For 20 crystals that contain tin, the band gaps given below were calculated with PBE using Elk. All structures were taken after a relaxation with LDA. Only the mean atomic mass is taken from the formula. The other values are calculated. PBE usually underestimates band gaps compared with measurement.

```
crystal,band gap (eV),mean atomic mass (u)
Sn2AsI (R-3m),0.00,109.81
NiCu3Ag2Sn2 (Pm),0.00,87.81
TiSnO3 (cubic perovskite),0.96,42.91
GeSn (zinc blende),0.00,95.67
Cu3Ag2AuSn2 (Pm),0.00,105.10
GeSnO4 (Cmmm),1.28,42.56
HfSnO4 (Cmmm),2.59,60.20
TiSnO4 (Cmmm),1.85,38.43
ZrSnO4 (Cmmm),2.37,45.66
SnS2 (I-42d),1.63,60.94
CsSnI2Br (P4/mmm),0.00,117.06
SnO2 (P4_2/mnm),1.23,50.24
K2SnCl6 (Fm-3m),2.34,45.51
CuAuSn2 (R-3),0.00,124.48
Hf2SiSnO8 (I-4m2),3.72,52.65
Sn3PbTe2Se2 (I4/mmm),0.00,122.06
SiSn (R-3m),0.41,73.40
SnO2 (fluorite),0.40,50.24
Ag3Sn (P-6m2),0.00,110.58
BaSn2Bi2 (P-3m1),0.00,158.54
```

One element descends its group in the series TiSnO4 1.85 eV, ZrSnO4 2.37 eV, HfSnO4 2.59 eV, and the band gap becomes larger at each step. Crystals with a larger band gap mostly have a lower mean atomic mass.

HfSnO4 and TiSnO3 go against this tendency: HfSnO4 has the larger band gap (2.59 eV against 0.96 eV), yet its mean atomic mass, 60.20 u, is higher than that of TiSnO3, 42.91 u. Hf2SiSnO8 and GeSnO4 also do not follow the rule. Judged by band gap, Hf2SiSnO8 ranks above GeSnO4 (3.72 eV against 1.28 eV), whereas its mean atomic mass is higher than that of GeSnO4, at 52.65 u compared with 42.56 u. A mean band gap of 1.80 eV holds for the 8 crystals that contain oxygen, against 0.36 eV for the rest.